The table lists the defect formation energy and maximum shift of a host atom of 13 point defects in crystals that contain carbon, calculated with PBE in the unnamed plane-wave code.

```
crystal      crystal structure                                              defect  defect formation energy (eV)  max. shift of a host atom (Å)
SnC                     P6_3mc                   Sn interstitial, cell of 37 atoms                           7.6                          1.769
Zr4CN3                    Pmmm                    N interstitial, cell of 33 atoms                           2.7                          0.209
Nb2CN                     Pmm2  Nb vacancy (next to 2 C and 4 N), cell of 31 atoms                           3.9                          0.169
WSiC2                     P3m1    Si-on-W antisite (site 2 of 3), cell of 48 atoms                          -0.6                          0.157
Al2Fe3Mo3C2              P-4m2  Mo-on-Fe antisite (10-fold site), cell of 30 atoms                           0.5                          0.103
TiNb3C2N2                P-6m2                         C vacancy, cell of 31 atoms                           0.9                          0.084
Si2GeC                  Pmc2_1   Ge-on-Si antisite (site 1 of 2), cell of 32 atoms                           0.7                          0.079
Ti4Mo4C5                    Cm           C vacancy (site 1 of 4), cell of 25 atoms                           2.0                          0.073
TiTaC2                  P4/mmm                        Ta vacancy, cell of 31 atoms                           6.4                          0.060
Ti3Al2W3C4               P-3m1          Ti vacancy (6-fold site), cell of 47 atoms                           5.6                          0.052
ScGa3C3               P6_3/mmc                 Ga-on-Sc antisite, cell of 56 atoms                           4.3                          0.030
LaB5C                     P4mm                        La vacancy, cell of 55 atoms                           1.7                          0.022
Nb3CN2                    Amm2                   N-on-C antisite, cell of 30 atoms                          -1.9                          0.010
```

The defect formation energy and the maximum shift of a host atom do not appear to be related in any consistent way here. The maximum shift of a host atom ranges from 0.010 Å for the N-on-C antisite in Nb3CN2 to 1.769 Å for the Sn interstitial in SnC.

All defects are taken as neutral. Their energies refer to exchange of atoms with the pure elements.